For 12 point defects in crystals that contain platinum, we calculated the density of states near the Fermi level and substitution energy with PBEsol, using Quantum ESPRESSO. The results are collected in the following table.

```
crystal     crystal structure                                                               defect  DOS within 0.4 eV of the Fermi level (states/eV per atom)  substitution energy (eV)
LaPt5                  P6/mmm                                           Ba-doped, cell of 36 atoms                                                       0.64                       1.7
NiPtSi                  P-62m                                           In-doped, cell of 27 atoms                                                       0.38                       1.4
PtTe                     R-3m   Br-doped, +1% biaxial strain in the (0001) plane, cell of 28 atoms                                                       0.45                       0.3
Hg2Pt                  P4/mmm                                           Ag-doped, cell of 24 atoms                                                       0.32                       0.6
Pt2Si                    Fmmm  Ni-doped, +1.2% biaxial strain in the (110) plane, cell of 24 atoms                                                       0.29                       0.6
Al3NiPtRh                Amm2                                           Au-doped, cell of 24 atoms                                                       0.41                       0.7
PdPtGe                   Amm2                                           Pb-doped, cell of 27 atoms                                                       0.22                       2.1
CaPtSi3                  I4mm                                           Sc-doped, cell of 25 atoms                                                       0.30                       0.4
Al3CuPt                  P3m1                                           Ni-doped, cell of 30 atoms                                                       0.20                      -1.0
ZrPt3Si4                   Pm    Ta-doped, −3% biaxial strain in the (001) plane, cell of 32 atoms                                                       0.45                       0.2
ZrTi2PtSi4                 Pm                                           Ag-doped, cell of 32 atoms                                                       0.58                       1.4
Ti3Pt                   Pm-3n                                           Hf-doped, cell of 32 atoms                                                       1.12                       0.3
```

Of all crystals here, Ni-doped Al3CuPt comes out with the lowest substitution energy, -1.0 eV. At the other end is Pb-doped PdPtGe, with 2.1 eV. In this table, the substitution energy and the density of states near the Fermi level show no clear relation. These are neutral defects. Their energies are calculated for atoms exchanged with the pure elements.